For 16 crystals that contain rhodium, the table gives the basal-plane product of resistivity and mean free path and Drude plasma energy, as calculated with r2SCAN in the unnamed plane-wave code. The mean atomic mass is not a calculated result. It follows from the formula.

\begin{tabular}{lrrrr}
\hline
crystal & structure & mean atomic mass (u) & basal-plane product of resistivity and mean free path (×10⁻¹⁶ Ω m²) & Drude plasma energy (eV) \\
\hline
TaAl3Rh2 & P4mm & 77.95 & 33.93 & 2.62 \\
SrRhGe3 & I4mm & 81.68 & 21.94 & 4.19 \\
LaRhGe3 & I4mm & 91.94 & 20.86 & 4.01 \\
LaRh2Si2 & I4/mmm & 80.18 & 19.24 & 4.09 \\
TiTaAlRh & P4mm & 89.68 & 12.48 & 3.58 \\
TiCuRhW & P4mm & 99.54 & 10.67 & 3.71 \\
NbAlRhRu & P4mm & 80.97 & 10.39 & 4.85 \\
LaGa3Rh & I4mm & 90.20 & 10.02 & 4.96 \\
NbAlRhW & P4mm & 101.66 & 9.34 & 4.16 \\
NbRh & NiAs type & 97.91 & 9.04 & 5.51 \\
CuRh & P3m1 & 83.23 & 6.67 & 5.99 \\
Cu2Rh & CdI2 type & 76.67 & 6.66 & 6.80 \\
Cu2PtRh & I4/mmm & 106.27 & 5.86 & 5.23 \\
NiRhRu2 & P3m1 & 90.94 & 5.44 & 6.57 \\
PtRh & P4/nmm & 149.00 & 4.12 & 7.46 \\
PtRh3 & I4/mmm & 125.95 & 3.52 & 8.92 \\
\hline
\end{tabular}

- The Drude plasma energy tends to be lower where the basal-plane product of resistivity and mean free path is larger.
- An exception: the basal-plane product of resistivity and mean free path of SrRhGe3 is larger than that of TiCuRhW (21.94 ×10⁻¹⁶ Ω m² against 10.67 ×10⁻¹⁶ Ω m²), but its Drude plasma energy is higher (4.19 eV against 3.71 eV).
- A further counterexample is LaRhGe3 compared with TiTaAlRh. Its basal-plane product of resistivity and mean free path is larger (20.86 ×10⁻¹⁶ Ω m² against 12.48 ×10⁻¹⁶ Ω m²), and its Drude plasma energy is nevertheless higher (4.01 eV against 3.58 eV).
- The highest Drude plasma energy belongs to PtRh3, at 8.92 eV. The lowest belongs to TaAl3Rh2, at 2.62 eV.
- For the 3 crystals that contain platinum, the Drude plasma energy averages 7.20 eV. For the remaining crystals it averages 4.70 eV.